Computed Poisson's ratio and lattice parameter a, crystals of the Cu3Au type

We calculate the Poisson's ratio and lattice parameter a of 17 crystals of the Cu3Au type with r2SCAN, using VASP 6.6.1, and collect the results in the table below. We take the mean atomic mass from the formula, not from the calculations.

```
crystal  mean atomic mass (u)  Poisson's ratio  a (Å)
NbCo3                      67           0.2628   3.61
Cu3Au                      97           0.3492   3.74
InCu3                      76           0.3587   3.81
MnPt3                     160           0.3154   3.91
Pt3Ge                     164           0.3946   3.94
Mn3Sn                      71           0.2158   4.06
HfAl3                      65           0.2383   4.06
ScAl3                      31           0.1753   4.09
NiHg3                     165           0.4539   4.22
YAl3                       42           0.1701   4.24
NbCd3                     108           0.2880   4.28
Mg3Sn                      48           0.2506   4.45
ScIn3                      97           0.3300   4.50
CaIn3                      96           0.2680   4.69
CaSn3                      99           0.2987   4.74
La3Mg                     110           0.2310   5.14
SrCa3                      52           0.2967   5.71
```

At the top of the range for Poisson's ratio stands NiHg3 with 0.4539. At the bottom stands YAl3 with 0.1701. In most cases, a higher mean atomic mass goes together with a higher Poisson's ratio.

One departure is seen for La3Mg, whose mean atomic mass of 110 u is higher than the 76 u of InCu3, while its Poisson's ratio of 0.2310 is lower than the 0.3587 of InCu3. The tendency also fails for Mn3Sn and Mg3Sn. Mn3Sn reaches a higher mean atomic mass than Mg3Sn, 71 u against 48 u, and still ends up with a lower Poisson's ratio: 0.2158 compared with 0.2506. On average, the Poisson's ratio comes to 0.1946 for the 3 crystals that contain aluminium and to 0.3081 for the rest.